The following table reports calculated values of the volume per atom and formation energy for 11 crystals that contain carbon, obtained at the vdW-DF-C09 level in SIESTA.

```
crystal	structure	volume per atom (Å³)	formation energy (eV/atom)
Si3GeC2	Imm2	13.27	0.107
Hf5Al2C3	R-3m	15.64	-0.850
Hf5C2N3	R-3m	11.83	-1.823
Ge5C3	P-43m	14.73	0.626
SiC	rock salt	8.44	0.394
Zr5C2N3	R-3m	12.28	-1.809
SiC	P6_3mc	10.59	-0.259
Ni2CN	P4/mmm	8.29	0.599
SiC	R3m	10.58	-0.258
GeSn3C2	Imm2	20.10	0.688
ZrTiC2	Pmmn	11.45	-0.953
```

Across the table, the volume per atom and the formation energy appear largely unrelated.